### Calculated distance to the site's neighbours and density of states near the Fermi level across point defects in crystals that contain molybdenum

This table covers 16 point defects in crystals that contain molybdenum. Its columns show the distance to the site's neighbours and density of states near the Fermi level. Each value is the result of a calculation with r2SCAN, done in VASP 6.6.1.

| crystal | crystal structure | defect | mean distance to neighbours (Å) | DOS within 0.4 eV of the Fermi level (states/eV per atom) |
|---|---|---|---|---|
| TiMoN2 | P3m1 | In-doped, cell of 32 atoms | 2.34 | 0.50 |
| TiTaAl12Mo2 | I4/mmm | Ga-doped, cell of 32 atoms | 2.79 | 0.34 |
| MoSiC2 | P6_3mc | 6.25% N | 1.94 | 0.46 |
| WMo4 | C2/m | 12.5% Ta | 2.76 | 0.48 |
| WMoN2 | P3m1 | O-doped, cell of 32 atoms | 2.26 | 0.33 |
| W3Mo2P3C2 | P3m1 | 25% Ta | 2.42 | 0.32 |
| MoN | P6_3mc | 12.5% Sn | 2.30 | 0.45 |
| TaMoN2 | P-3m1 | 25% C | 2.21 | 0.31 |
| Nb3Al2Mo3C4 | P-3m1 | 16.7% Ti | 2.19 | 0.42 |
| TiNbMo2N4 | P2/m | 25% W | 2.18 | 0.33 |
| Al5CuMo2 | P4/mmm | 5% Hg | 2.80 | 0.17 |
| Ir3Mo | P6_3/mmc | 16.7% Nb | 2.75 | 0.57 |
| MoSi | P2_13 | 25% Bi | 2.97 | 0.56 |
| MoB2 | P6/mmm | 25% Nb | 2.42 | 0.43 |
| Nb2MoSi6 | C222 | 25% Ta | 2.68 | 0.28 |
| WMo2 | CdI2 type | 11.1% Cr | 2.70 | 0.58 |

Does the density of states near the Fermi level follow the distance to the site's neighbours here? Not in any clear way. 3 crystals in the table contain aluminium. Their mean density of states near the Fermi level is 0.31 states/eV per atom. For the rest, it is 0.43 states/eV per atom.